Using PBE as implemented in VASP, the density and volume per atom were calculated for 17 crystals that contain niobium. The results are shown below. The mean atomic mass is taken from the formula, not computed in the calculations.

\begin{tabular}{lrrrr}
\hline
crystal & structure & mean atomic mass (u) & density (g/cm³) & volume per atom (Å³) \\
\hline
NbC2 & I4/mcm & 39.0 & 6.6 & 9.9 \\
NbC2 & R-3m & 39.0 & 6.4 & 10.2 \\
Na2Nb & I4/mcm & 46.3 & 2.6 & 29.3 \\
Na2Nb & cubic Laves & 46.3 & 3.5 & 21.9 \\
NbAl2 & P4/mmm & 49.0 & 3.8 & 21.4 \\
TaNb2O5 & Cm & 55.8 & 7.8 & 11.9 \\
HfNbF3 & P6/mmm & 65.7 & 5.6 & 19.4 \\
TiNb2As3 & P6/mmm & 76.4 & 6.8 & 18.8 \\
Nb5N & P4/nmm & 79.8 & 8.5 & 15.6 \\
Nb5N & P-6m2 & 79.8 & 6.3 & 21.0 \\
Ta2NbN3 & P-62m & 82.8 & 11.9 & 11.5 \\
YNb & zinc blende & 90.9 & 4.7 & 31.9 \\
Nb2SnSe & P-6m2 & 95.9 & 8.2 & 19.3 \\
HfNbSe4 & F-43m & 97.9 & 8.1 & 20.1 \\
Nb3Sn & Pm-3n & 99.4 & 8.8 & 18.8 \\
NbTe & Imm2 & 110.3 & 5.7 & 32.3 \\
NbIr & P4/mmm & 142.6 & 14.8 & 16.0 \\
\hline
\end{tabular}

Of the crystals in the table, NbTe has the largest volume per atom, 32.3 Å³, and NbC2 (I4/mcm) the smallest, 9.9 Å³. If we order the crystals by density, the volume per atom mostly falls along the list. Check Nb3Sn and NbC2 (I4/mcm) for yourself. Nb3Sn has the higher density (8.8 g/cm³, against 6.6 g/cm³ for NbC2 (I4/mcm)), yet its volume per atom (18.8 Å³) is larger than that of NbC2 (I4/mcm) (9.9 Å³). Comparing Nb3Sn with NbC2 (I4/mcm), we find that Nb3Sn has the larger volume per atom but also the heavier atoms on average (99.4 u against 39.0 u). The heavier atoms explain why Nb3Sn is denser.